Density, shear modulus and Debye temperature of crystals that contain nitrogen

We report the density, shear modulus and Debye temperature of 11 crystals that contain nitrogen. The values were obtained from PET-MAD-S 1.6 calculations in UPET 0.3.1.

| crystal | structure | density (g/cm³) | shear modulus (GPa) | elastic Debye temperature (K) |
|---|---|---|---|---|
| In3AsPN | P3m1 | 5.613 | 31 | 274.9 |
| RuWN | P4/nmm | 14.409 | 120 | 427.4 |
| Sc3Ga4InN8 | P1 | 5.124 | 65 | 503.6 |
| Ti4AlInN2 | P-3m1 | 5.441 | 104 | 600.5 |
| Sc3GaIn2N6 | P2/m | 6.282 | 111 | 618.2 |
| HfTi2N3 | Immm | 8.483 | 141 | 619.4 |
| Zr2HfTiN4 | Imm2 | 8.537 | 171 | 656.7 |
| NbN | I4_1md | 8.133 | 213 | 759.8 |
| AlGa2N3 | Immm | 6.436 | 169 | 813.3 |
| Sc3BN4 | I4/mmm | 3.987 | 125 | 842.7 |
| Al3GaB2N6 | P31m | 3.986 | 151 | 981.9 |

Across the table, the shear modulus spans from 31 GPa for In3AsPN up to 213 GPa for NbN. Crystals with a higher Debye temperature tend to have a higher shear modulus as well. Sc3BN4 and Zr2HfTiN4 run against this tendency. Sc3BN4 has the higher Debye temperature of the two (842.7 K against 656.7 K), yet its shear modulus is lower (125 GPa against 171 GPa). The 4 crystals that contain indium have a mean shear modulus of 78 GPa, compared with 156 GPa for the others.